**A table of ionisation energy, electron affinity and band gap for films with (110) faces**

This table summarizes ionisation energy, electron affinity and band gap of 9 films with (110) faces, as computed at the LDA level with PySCF 2.15.1. Prior to these calculations, the geometries were relaxed using PBEsol.

```
crystal      crystal structure                    film  ionisation energy (eV)  electron affinity (eV)  band gap (eV)
CsCl(110)            CsCl type                  14.4 Å                   5.521                    1.17            4.3
CsI(110)             CsCl type                  15.9 Å                   5.120                    1.79            3.3
AgGaS2(110)              I-42d                   6.0 Å                   6.127                    4.37            1.8
InAs(110)          zinc blende                   4.3 Å                   5.188                    3.71            1.5
SnSe(110)            rock salt                   4.2 Å                   5.018                    3.95            1.1
Hg2SeS(110)                  –   9 Å, S at the surface                   5.636                    5.07            0.6
HgSe(110)                    –  9 Å, Se at the surface                   5.378                    4.83            0.6
Pb2TeS(110)             P4/mmm                  12.6 Å                   4.623                    4.14            0.5
PbTe(110)            rock salt                  11.4 Å                   4.729                    4.55            0.2
```

With 5.07 eV, the electron affinity of Hg2SeS(110) is the largest in the set. At the other end, CsCl(110) has 1.17 eV. In general, electron affinity falls as band gap rises in this set. For AgGaS2(110) and SnSe(110), the trend is reversed: 1.8 eV against 1.1 eV in band gap, but 4.37 eV against 3.95 eV in electron affinity, so the electron affinity of AgGaS2(110) is larger. A further exception is Hg2SeS(110): its band gap of 0.6 eV is larger than the 0.2 eV of PbTe(110), yet its electron affinity of 5.07 eV is larger than that of PbTe(110) (4.55 eV). On average, electron affinity is 4.62 eV for the 3 crystals that contain selenium and 3.29 eV for the rest.